### Crystals of space group C2/m: density, mean nearest-neighbour distance and minimum direct gap

For 16 crystals of space group C2/m, the density, mean nearest-neighbour distance and minimum direct gap were computed with PBEsol, using VASP. The results are given in the table. Keep in mind that the mean atomic mass is taken from the formula and is not an outcome of the calculations.

| crystal | density (g/cm³) | mean nearest-neighbour distance (Å) | mean atomic mass (u) | minimum direct gap (eV) |
|---|---|---|---|---|
| Pb5Te3Se2 | 8.329 | 3.09 | 158 | 0.38 |
| Pb6Te3Se2S | 8.284 | 3.05 | 151 | 0.43 |
| YSc2InN4 | 5.891 | 2.27 | 44 | 1.24 |
| Rb3GaO3 | 4.489 | 2.25 | 53 | 2.58 |
| K3GaO3 | 3.159 | 2.19 | 34 | 2.76 |
| Ga2In3N5 | 8.084 | 2.14 | 55 | 0.92 |
| Zr2N2O | 6.286 | 2.13 | 45 | 1.99 |
| Sc3Al3In2N8 | 5.473 | 2.11 | 35 | 1.58 |
| La4AlCuO8 | 6.877 | 2.09 | 55 | 0.24 |
| LiZr2SbO6 | 4.176 | 2.01 | 41 | 2.32 |
| LaNbO4 | 4.965 | 1.99 | 49 | 3.64 |
| HfO2 | 8.172 | 1.98 | 70 | 5.17 |
| Ta2CdO6 | 7.891 | 1.92 | 63 | 3.75 |
| Y2InCu3O6 | 5.465 | 1.92 | 48 | 1.89 |
| HfSi2Ge4SnO16 | 6.412 | 1.87 | 37 | 2.13 |
| ZrSi3O8 | 4.682 | 1.81 | 25 | 3.01 |

- Looking at the density column, the largest value is 8.329 g/cm³ for Pb5Te3Se2 and the smallest is 3.159 g/cm³ for K3GaO3.
- Crystals with a higher mean atomic mass mostly have a higher density as well, though this is a tendency and not a strict rule.
- Rb3GaO3 and HfSi2Ge4SnO16 go against this trend. Rb3GaO3 has the higher mean atomic mass of the two (53 u against 37 u), yet its density (4.489 g/cm³) is lower than that of HfSi2Ge4SnO16 (6.412 g/cm³).
- Rb3GaO3 has the heavier atoms, yet it is the less dense of the two. This is because its volume per atom is larger, 19.8 Å³ compared with 9.7 Å³ for HfSi2Ge4SnO16, which more than offsets the higher mass.
- Another exception is found for LaNbO4 and YSc2InN4. With 49 u, LaNbO4 has a higher mean atomic mass than YSc2InN4 with 44 u, while the density of LaNbO4 (4.965 g/cm³) is lower than that of YSc2InN4 (5.891 g/cm³).
- Even though its atoms are heavier, LaNbO4 ends up less dense than YSc2InN4. The reason is that each atom in LaNbO4 takes up more room, 16.5 Å³ compared with 12.3 Å³.
- If we separate out the 11 crystals that contain oxygen, their mean density comes to 5.689 g/cm³, against 7.212 g/cm³ for the rest.

Whether all of these crystals can be made is not something these calculations show, and some of them exist only on paper.